For 15 crystals that contain magnesium, the table gives the density and mean nearest-neighbour distance. These are calculated values, obtained with PET-MAD-S 1.6+D3(BJ) in UPET. Unlike the other columns, the mean atomic mass comes from the formula alone and needs no calculation.

| crystal | density (g/cm³) | mean atomic mass (u) | mean nearest-neighbour distance (Å) |
|---|---|---|---|
| MgO (rock salt) | 3.7 | 20.2 | 2.091 |
| Mg2C (antifluorite) | 2.6 | 20.2 | 2.340 |
| NaMgF3 (cubic perovskite) | 3.0 | 20.9 | 2.095 |
| MgS (wurtzite) | 2.1 | 28.2 | 2.438 |
| MgCl2 (Cmcm) | 2.1 | 31.7 | 2.410 |
| Ba2MgSO6 (Fm-3m) | 6.0 | 42.7 | 1.965 |
| MgSnO2 (P2_1/m) | 4.6 | 43.8 | 2.026 |
| MgZn5S6 (Cm) | 3.8 | 45.3 | 2.329 |
| Mg3PbS4 (R3m) | 3.4 | 51.0 | 2.489 |
| MgCd3O4 (Amm2) | 5.7 | 53.2 | 2.063 |
| Mg2Cd2HgS5 (R3m) | 4.4 | 63.4 | 2.483 |
| Mg6Te5Se (P-3m1) | 4.8 | 71.9 | 2.904 |
| MgI2 (CdI2 type) | 4.6 | 92.7 | 2.912 |
| MgAg2SnTe4 (I-4) | 5.5 | 108.6 | 2.771 |
| Mg2PbI6 (R3m) | 5.1 | 113.0 | 3.027 |

There is a general tendency for a larger mean nearest-neighbour distance to go with a higher mean atomic mass. Do not expect it to hold for every pair. MgS runs against this trend. Its mean nearest-neighbour distance is larger than that of MgCd3O4 (2.438 Å against 2.063 Å), yet its mean atomic mass is lower (28.2 u against 53.2 u).